This table contains maximum atomic spin moment and gap between filled and empty levels of 7 point defects in crystals that contain potassium. The values come from PBE0 calculations run in VASP. The geometries were taken from a previous relaxation with r2SCAN.

| crystal | crystal structure | defect | max. spin moment of an atom (μB) | gap between filled and empty levels (eV) |
|---|---|---|---|---|
| KSnP | P6_3mc | Sn vacancy, cell of 23 atoms | 0.3 | 0.00 |
| KAlSiO4 | P6_3 | Sb-doped, cell of 42 atoms | 0.2 | 2.68 |
| K3NbO8 | I-42m | 16.7% Ca | 0.5 | 0.00 |
| KMgF3 | cubic perovskite | 25% Cu | 0.8 | 0.00 |
| K2MoO4 | spinel | 12.5% V | 0.3 | 2.14 |
| KFeCl4 | P2_1/c | O interstitial, cell of 25 atoms | 4.0 | 3.89 |
| K2O | antifluorite | N-doped, cell of 24 atoms | 0.6 | 2.38 |

No clear relation between maximum atomic spin moment and gap between filled and empty levels is seen in this table.